Crystals of three elements: calculated minimum optical phonon frequency, bulk modulus and volume per atom

The entries of the following table give the minimum optical phonon frequency, bulk modulus and volume per atom of 14 crystals of three elements, as computed with PET-OMat-S+D3(BJ) in UPET 0.3.1.

\begin{tabular}{lrrrr}
\hline
crystal & structure & min. optical phonon at Γ (cm⁻¹) & bulk modulus (GPa) & volume per atom (Å³) \\
\hline
Ru4SiGe3 & R3 & 121 & 191 & 13.81 \\
Sb2Te2S & R3m & 47 & 17 & 29.01 \\
WSnO5 & C2 & 96 & 129 & 12.14 \\
Ga3In2Sb5 & I-4m2 & 31 & 46 & 31.20 \\
Bi2I5Br & Cm & 32 & 10 & 41.43 \\
Sn2Se3S & Pc & 60 & 38 & 25.03 \\
GaIn3S4 & P3m1 & 22 & 30 & 24.95 \\
PtSnS4 & P2/m & 102 & 48 & 19.83 \\
GaInN2 & P3m1 & 109 & 143 & 13.61 \\
VInC2 & P6\_3mc & 47 & 151 & 13.79 \\
Sn3SeS5 & R3 & 70 & 28 & 23.18 \\
Al5InP6 & C222 & 84 & 83 & 21.02 \\
Si3Ge3N8 & P-6 & 133 & 202 & 11.41 \\
W2TeS3 & Pmc2\_1 & 23 & 57 & 19.48 \\
\hline
\end{tabular}

In these crystals, a larger volume per atom generally goes along with a lower minimum optical phonon frequency. Comparing Sn2Se3S with W2TeS3 shows a departure from the tendency: Sn2Se3S has the larger volume per atom (25.03 Å³ versus 19.48 Å³) but the higher minimum optical phonon frequency (60 cm⁻¹ versus 23 cm⁻¹). The minimum optical phonon frequency ranges from 22 cm⁻¹ for GaIn3S4 to 133 cm⁻¹ for Si3Ge3N8. Comparing Ru4SiGe3 with VInC2 is instructive here: their volume per atom differs only slightly, 13.81 Å³ against 13.79 Å³, while their minimum optical phonon frequency is clearly different, 121 cm⁻¹ against 47 cm⁻¹.